## Computed work function, net spin moment per atom and density of states near the Fermi level of films with (11-20) faces

This table gives the work function, net spin moment per atom and density of states near the Fermi level of 10 films with (11-20) faces. Every value was computed with LDA using CP2K. All crystal structures had been relaxed with PBEsol before these calculations.

```
crystal	crystal structure	film	work function (eV)	net moment per atom (μB)	DOS within 0.2 eV of the Fermi level (states/eV per atom)
MnCdSeS(11-20)	R3m	5.7 Å	4.543	1.03	0.35
CrB2(11-20)	P6/mmm	5.9 Å	5.818	0.12	0.42
ZnCrTe2(11-20)	R-3m	5.9 Å	4.480	0.96	0.50
MnCrTe2(11-20)	P-3m1	8.2 Å	4.364	1.91	0.55
Cr2SbTe(11-20)	P-6m2	4.0 Å	4.650	1.65	0.60
CoCu2Ag(11-20)	P3m1	3.9 Å	4.780	0.45	0.67
Ti3V10Cr2C10(11-20)	–	7 Å, Cr at the surface	4.191	0.13	0.75
CrMo3C2N2(11-20)	P-3m1	4.2 Å	4.520	0.07	0.75
MnCoGe(11-20)	P6_3/mmc	4.0 Å	4.475	1.41	0.88
Fe3Ge2(11-20)	P-6m2	3.9 Å	4.565	1.32	1.06
```

At 1.91 μB, the net spin moment per atom of MnCrTe2(11-20) is the largest listed. CrMo3C2N2(11-20) sits at the other end with 0.07 μB. Comparing work function with net spin moment per atom across the entries reveals no clear pattern. CrMo3C2N2(11-20) and Fe3Ge2(11-20) have nearly the same work function (4.520 eV and 4.565 eV) but clearly different net spin moment per atom: 0.07 μB against 1.32 μB.